Below you find the linear thermal expansion coefficient at 300 K, bulk modulus, transverse speed of sound and formation energy for 10 crystals of space group Cm that contain antimony. The numbers are calculated values. We used PET-OMAD-S in UPET.

| crystal | linear thermal expansion at 300 K (×10⁻⁶/K) | bulk modulus (GPa) | transverse speed of sound (km/s) | formation energy (eV/atom) |
|---|---|---|---|---|
| Ca2MgCd3Sb4 | 17 | 43.0 | 1.98 | -0.53 |
| Mg6BiSb3 | 23 | 43.0 | 1.98 | -0.35 |
| In3SbAsP | 5 | 52.2 | 2.11 | -0.14 |
| Mg6SbAs3 | 22 | 49.3 | 2.24 | -0.54 |
| Ca2Mg3CdSb4 | 16 | 41.0 | 2.37 | -0.67 |
| Ba2Mg4Sb3As | 14 | 38.8 | 2.38 | -0.81 |
| Ba2Mg4SbAs3 | 15 | 42.6 | 2.62 | -0.89 |
| Al2GaSb2P | 4 | 58.6 | 2.70 | -0.22 |
| Ga3SbAsP | 6 | 61.4 | 2.70 | -0.26 |
| B3SbAsP | 3 | 134.6 | 4.38 | 0.01 |

The linear thermal expansion coefficient at 300 K spans a range from 3 ×10⁻⁶/K for B3SbAsP to 23 ×10⁻⁶/K for Mg6BiSb3. The transverse speed of sound and the linear thermal expansion coefficient at 300 K mostly move in opposite directions here. Where the transverse speed of sound is higher, the linear thermal expansion coefficient at 300 K is usually smaller. Take Ba2Mg4SbAs3 and In3SbAsP. The transverse speed of sound of Ba2Mg4SbAs3 is higher, 2.62 km/s against 2.11 km/s. But its linear thermal expansion coefficient at 300 K is larger, 15 ×10⁻⁶/K against 5 ×10⁻⁶/K.